**Table of densities of states near the Fermi level for crystals of two elements**

The table below gives the densities of states near the Fermi level of 14 crystals of two elements, calculated with rSCAN in GPAW. The geometries were taken from an earlier relaxation with PBEsol. The column of mean atomic mass follows directly from each formula rather than from the calculations.

| crystal | structure | DOS within 0.2 eV of the Fermi level (states/eV per atom) | mean atomic mass (u) |
|---|---|---|---|
| ScH2 | fluorite | 0.220 | 15.7 |
| MgAl2 | CdI2 type | 0.335 | 26.1 |
| BeCo | CsCl type | 0.857 | 34.0 |
| TiSi | Cmmm | 0.503 | 38.0 |
| Al2Ga | C2/m | 0.365 | 41.2 |
| Al3Rh | Cu3Au type | 0.284 | 46.0 |
| MoSi2 | I4/mmm | 0.073 | 50.7 |
| TiNi | CsCl type | 1.246 | 53.3 |
| NbN | WC type | 0.091 | 53.5 |
| Li3Au | Fm-3m | 0.307 | 54.4 |
| AlCd | CsCl type | 0.404 | 69.7 |
| ZnAg | R-3m | 0.267 | 86.6 |
| CoTe | NiAs type | 0.693 | 93.3 |
| Pt2Si3 | P6_3/mmc | 0.251 | 94.9 |

The density of states near the Fermi level ranges from 0.073 states/eV per atom for MoSi2 to 1.246 states/eV per atom for TiNi. Within this set of crystals, the density of states near the Fermi level cannot be read off from the mean atomic mass.